We calculate distance to the site's neighbours and maximum gap near the Fermi level for 9 point defects in crystals that contain scandium with PBE, running the unnamed code, and list the results below.

| crystal | crystal structure | defect | mean distance to neighbours (Å) | max. gap near the Fermi level (eV) |
|---|---|---|---|---|
| Sc3AlGa2N6 | Cm | O-doped, cell of 36 atoms | 2.12 | 2.1 |
| Sc3InN4 | Pmm2 | Mg-doped, +2% biaxial strain in the (001) plane, cell of 32 atoms | 2.24 | 1.4 |
| ScAlGa4N6 | Cm | C-doped, cell of 36 atoms | 2.05 | 1.3 |
| YScInN3 | Imm2 | Ti-doped, cell of 54 atoms | 2.25 | 1.2 |
| Sc2InN3 | Immm | 10% Zr | 2.26 | 1.1 |
| Sc5In2N7 | C2/m | O-doped, cell of 28 atoms | 2.31 | 1.1 |
| Sc4AlInN6 | C2 | C-doped, cell of 48 atoms | 2.25 | 0.9 |
| Sc4In3N7 | C2/m | 16.7% Pb | 2.44 | 0.8 |
| Sc3GaN4 | R-3m | O-doped, cell of 32 atoms | 2.27 | 0.6 |

The maximum gap near the Fermi level and the distance to the site's neighbours tend to move in opposite directions: a larger maximum gap near the Fermi level usually comes with a smaller distance to the site's neighbours. Sc2InN3 with 10% Zr and C-doped Sc4AlInN6 do not fit the tendency. With the larger maximum gap near the Fermi level (1.1 eV against 0.9 eV), Sc2InN3 with 10% Zr still has the larger distance to the site's neighbours (2.26 Å against 2.25 Å). The maximum gap near the Fermi level spans from 0.6 eV for O-doped Sc3GaN4 to 2.1 eV for O-doped Sc3AlGa2N6.